The table below lists the formation energy, maximum zone-centre phonon frequency without LO shift and volume per atom of 11 crystals that contain lanthanum, calculated with SevenNet-l3i5 in SevenNet.

```
crystal        structure  formation energy (eV/atom)  max. phonon at Γ, no LO shift (cm⁻¹)  volume per atom (Å³)
LaYTa2O8              P2                       −3.25                                 774.9                  13.4
KLaHf2O6           I-42m                       −3.28                                 780.7                  13.8
La5YO9              P3m1                       −3.43                                 554.1                  16.2
La2TiFeS6          Fm-3m                       −1.39                                 479.6                  19.7
Li3La2YO6           C2/m                       −2.76                                 842.2                  17.2
CsLaIrO4            I4mm                       −1.69                                 553.6                  15.5
La3InN             Pm-3m                       −0.90                                 149.7                  27.2
NaLaHf2O6         P4/mmm                       −3.26                                 759.4                  13.8
La2ZrPbO6          I-42m                       −2.55                                 636.7                  17.2
LiLaTi4Pb2O12     I4/mmm                       −2.64                                 816.7                  12.2
La6ZnPbC2         P4/mmm                       −0.32                                 324.8                  28.7
```

At one end of the maximum zone-centre phonon frequency without LO shift range stands Li3La2YO6 with 842.2 cm⁻¹. At the other end stands La3InN with 149.7 cm⁻¹. A larger volume per atom mostly goes with a lower maximum zone-centre phonon frequency without LO shift in this table. The trend does not hold for every pair. Li3La2YO6 has the larger volume per atom (17.2 Å³ against 13.8 Å³), yet its maximum zone-centre phonon frequency without LO shift is higher than that of NaLaHf2O6 (842.2 cm⁻¹ against 759.4 cm⁻¹). For the 8 entries that contain oxygen, the maximum zone-centre phonon frequency without LO shift averages 714.8 cm⁻¹. For all other entries it averages 318.0 cm⁻¹.